The table lists the calculated elastic constant C44, minimum optical phonon frequency, lattice parameter a and elastic constant C12 of 10 crystals of the Cu3Au type. All values were obtained with PET-OMat-S in UPET.

```
crystal  C44 (GPa)  min. optical phonon at Γ (cm⁻¹)  a (Å)  C12 (GPa)
VAu3            17                             69.4   4.12        116
ZrZn3           68                             96.8   4.07         82
TaIr3          248                            120.7   3.92        211
Sc3Zn           40                            122.8   4.41         42
V3Zn            75                            180.5   3.79        163
ZnAu3           27                             56.9   4.10        120
Al3Rh           50                            124.1   3.87        105
Mn3Si          131                            239.5   3.60         90
AlMo3           83                            135.7   3.96        193
V3Pd            47                            138.6   3.83        180
```

The minimum optical phonon frequency ranges from 56.9 cm⁻¹ for ZnAu3 to 239.5 cm⁻¹ for Mn3Si. The minimum optical phonon frequencies and lattice parameters a in the table are broadly anticorrelated: crystals with a higher minimum optical phonon frequency mostly show a smaller lattice parameter a. This trend is not followed by Sc3Zn and ZrZn3. For Sc3Zn, the minimum optical phonon frequency is 122.8 cm⁻¹ and the lattice parameter a is 4.41 Å, while for ZrZn3 they are 96.8 cm⁻¹ and 4.07 Å. Thus the minimum optical phonon frequency of Sc3Zn is higher, but its lattice parameter a is larger.